Crystals that contain scandium: electronic permittivity, birefringence and minimum optical phonon frequency

I calculated the electronic permittivity, birefringence and minimum optical phonon frequency of 8 crystals that contain scandium with PBEsol, using VASP, and collected the results in the table below.

| crystal | structure | electronic relative permittivity | birefringence, extraordinary less ordinary index | min. optical phonon at Γ (cm⁻¹) |
|---|---|---|---|---|
| ScH3O3 | P6_3/m | 3.77 | 0.1545 | 172.89 |
| KScTi2O6 | I-42m | 6.78 | 0.0992 | -219.70 |
| Cs2NaScCl6 | Fm-3m | 3.03 | 0.0000 | 34.12 |
| Sr2ScTaO6 | R-3 | 4.75 | -0.0221 | -35.76 |
| Sc2AlInO6 | R3 | 4.47 | -0.0594 | 167.08 |
| LaScO3 | R-3c | 5.12 | -0.1115 | -65.03 |
| MgScS2I | I-4m2 | 5.59 | -0.1152 | 49.03 |
| ScTaO4 | P-4m2 | 6.13 | -0.2826 | -125.05 |

- The minimum optical phonon frequency and the electronic permittivity tend to run against each other: where the minimum optical phonon frequency is higher, the electronic permittivity is mostly lower.
- Against this tendency, the electronic permittivity of Sc2AlInO6 (4.47) is higher than that of Cs2NaScCl6 (3.03), although Sc2AlInO6 has a higher minimum optical phonon frequency (167.08 cm⁻¹ against 34.12 cm⁻¹).
- MgScS2I is a further exception when compared with Sr2ScTaO6. Its minimum optical phonon frequency of 49.03 cm⁻¹ is higher than the -35.76 cm⁻¹ of Sr2ScTaO6, and still its electronic permittivity of 5.59 is higher than the 4.75 of Sr2ScTaO6.

Negative values in the frequency column are imaginary frequencies. They show that the structure, as given, is not stable.